Calculated mean nearest-neighbour distances for 11 crystals of space group Amm2. Method PBEsol, program GPAW 26.7.0. Mean atomic mass is not a calculated result. It follows from the formula.

```
crystal      mean nearest-neighbour distance (Å)  mean atomic mass (u)
Na4CrSO8                                  1.7827                  21.7
CaZn3O4                                   1.9794                  37.5
FePdB2                                    1.9898                  46.0
HfTiSi4                                   2.5234                  56.4
Zr3Ti3Al2Ni                               2.6668                  58.9
Na4Au2TeC                                 2.4824                  78.2
TaNiH                                     1.8273                  80.2
Zr2TeSe                                   2.7643                  97.3
AuBiS2                                    2.6557                 117.5
InAuSn                                    2.8321                 143.5
Ta3WMo2                                   2.7152                 153.1
```

InAuSn has the largest mean nearest-neighbour distance in the table, 2.8321 Å. Na4CrSO8 has the smallest, 1.7827 Å. Where the mean nearest-neighbour distance is larger, the mean atomic mass is mostly higher too. Counterexample: mean nearest-neighbour distance of HfTiSi4 is larger than that of TaNiH (2.5234 Å, 1.8273 Å), yet the mean atomic mass of HfTiSi4 is lower (56.4 u, 80.2 u). Zr3Ti3Al2Ni and AuBiS2: nearly equal mean nearest-neighbour distance (2.6668 Å, 2.6557 Å), clearly different mean atomic mass (58.9 u, 117.5 u). Not all of these crystals are necessarily makeable. This type of calculation does not decide that, and some exist only on paper.